The 9 films with (010) faces in the table below are compared by their band gap, electron affinity and ionisation energy. Every entry is a calculated value, obtained with HSE06 as implemented in VASP 6.6.1. Relaxation of the crystal structures preceded these calculations and was carried out with PBEsol.

```json
[
  {"crystal": "Al3InBi3As(010)", "crystal structure": "Cm", "film": "11.1 Å", "band gap (eV)": 0.8, "electron affinity (eV)": 3.958, "ionisation energy (eV)": 4.73},
  {"crystal": "Mg5Se2S3(010)", "crystal structure": "Cm", "film": "4.1 Å", "band gap (eV)": 4.3, "electron affinity (eV)": 2.932, "ionisation energy (eV)": 7.27},
  {"crystal": "In3Sb2As(010)", "crystal structure": "Imm2", "film": "13.5 Å", "band gap (eV)": 1.0, "electron affinity (eV)": 3.942, "ionisation energy (eV)": 4.95},
  {"crystal": "ZnCd3Se2S2(010)", "crystal structure": "Cm", "film": "10.3 Å", "band gap (eV)": 2.7, "electron affinity (eV)": 3.783, "ionisation energy (eV)": 6.52},
  {"crystal": "ScInN2(010)", "crystal structure": "C2/m", "film": "8.1 Å", "band gap (eV)": 0.6, "electron affinity (eV)": 4.062, "ionisation energy (eV)": 4.65},
  {"crystal": "ZnGeN2(010)", "crystal structure": "Pna2_1", "film": "9.6 Å", "band gap (eV)": 2.9, "electron affinity (eV)": 3.931, "ionisation energy (eV)": 6.83},
  {"crystal": "TiO2(010)", "crystal structure": "Pbcn", "film": "11.0 Å", "band gap (eV)": 4.1, "electron affinity (eV)": 4.016, "ionisation energy (eV)": 8.13},
  {"crystal": "Pb3TeSe2(010)", "crystal structure": "P2_1/m", "film": "6.6 Å", "band gap (eV)": 0.9, "electron affinity (eV)": 3.921, "ionisation energy (eV)": 4.82},
  {"crystal": "AlBN2(010)", "crystal structure": "Pmc2_1", "film": "15.0 Å", "band gap (eV)": 3.1, "electron affinity (eV)": 2.873, "ionisation energy (eV)": 6.00}
]
```

Among these crystals, Mg5Se2S3(010) has the largest band gap, at 4.3 eV, and ScInN2(010) the smallest, at 0.6 eV. Broadly speaking, band gap and ionisation energy increase together in this table. One departure from the rule concerns Mg5Se2S3(010) and TiO2(010). Although Mg5Se2S3(010) has the larger band gap (4.3 eV, compared with 4.1 eV), its ionisation energy of 7.27 eV is lower than the 8.13 eV of TiO2(010). Those 3 crystals that contain indium average 0.8 eV in band gap, while the remaining ones average 3.0 eV.